The table below lists the minimum direct gap and effective hole mass of 11 crystals of space group I-4m2, calculated with PBE in FLEUR. The geometries were taken from an earlier relaxation carried out with PBEsol. The mean atomic mass listed in the table is not a result of the calculations but follows directly from the chemical formula.

```
crystal,minimum direct gap (eV),mean atomic mass (u),hole mass (mₑ)
Al3As2P,1.8,43.63,0.3
Al2InAsP2,1.8,50.94,0.2
Al2GaAs3,1.3,58.08,0.2
Al3AsP2,1.9,36.30,0.3
In3AsP2,0.3,80.22,0.1
AlGa2SbAs2,0.3,73.01,0.1
AlGa2As2P,1.3,57.87,0.2
GaB2PN2,0.9,25.06,0.3
GaB2P3,0.5,30.71,0.3
AlGa2N3,2.5,34.74,0.5
ZrGeO4,3.4,37.98,5.8
```

A larger minimum direct gap mostly goes together with a larger effective hole mass in this table. One departure from the trend concerns Al2InAsP2 and GaB2PN2. With a minimum direct gap of 1.8 eV, Al2InAsP2 lies above GaB2PN2 at 0.9 eV, but its effective hole mass, 0.2 mₑ, is smaller than that of GaB2PN2, 0.3 mₑ. Another exception is found for Al2GaAs3 and GaB2P3. Although Al2GaAs3 has the larger minimum direct gap, at 1.3 eV against 0.5 eV, its effective hole mass of 0.2 mₑ is smaller than the 0.3 mₑ obtained for GaB2P3.